In the table below are the layer spacing, minimum direct gap, electron affinity and ionisation energy of 14 sheets that contain chlorine. These values were not taken from elsewhere but calculated by us with PBE+D3(BJ) in VASP 6.6.1.

| crystal | form | layer spacing (Å) | minimum direct gap (eV) | electron affinity (eV) | ionisation energy (eV) |
|---|---|---|---|---|---|
| Al2PCl | 2 layers | 10.989 | 1.809 | 5.38 | 6.0 |
| ZrSnN2Cl2 | 2 layers | 9.461 | 1.589 | 5.68 | 7.0 |
| ZrHfN2Cl2 | 3 layers | 9.187 | 2.272 | 4.59 | 6.5 |
| ZrNCl | 3 layers | 9.185 | 2.140 | 4.75 | 6.6 |
| BiClO | 3 layers | 7.405 | 3.110 | 4.81 | 7.5 |
| GaTeCl | 3 layers | 7.188 | 2.208 | 4.27 | 6.4 |
| ScCl3 | 2 layers | 5.929 | 3.833 | 4.32 | 8.1 |
| CdCl2 | turned 180°, Cl over Cd | 5.910 | 3.748 | 4.22 | 8.0 |
| MgCd2Cl6 | 2 layers | 5.902 | 3.997 | 3.99 | 7.9 |
| AlCl3 | 2 layers | 5.898 | 5.394 | 2.47 | 7.8 |
| Cd2HgCl6 | 2 layers | 5.896 | 2.742 | 4.93 | 7.7 |
| MgCl2 | parallel, Cl over a deeper Cl | 5.879 | 5.960 | 2.26 | 8.2 |
| TiCdCl6 | 2 layers | 5.853 | 2.007 | 5.78 | 7.8 |
| LiGaCl4 | 3 layers | 5.827 | 3.318 | 4.49 | 7.8 |

The layer spacing ranges from 5.827 Å for LiGaCl4 up to 10.989 Å for Al2PCl. Looking across the table, the layer spacing and the ionisation energy mostly move in opposite directions, so that a larger layer spacing usually comes with a lower ionisation energy. Against this trend, ScCl3 combines a larger layer spacing than Cd2HgCl6 (5.929 Å versus 5.896 Å) with an ionisation energy that is higher (8.1 eV versus 7.7 eV). Taking the mean layer spacing separately, we obtain 9.278 Å for the 3 crystals that contain zirconium and 6.607 Å for all others.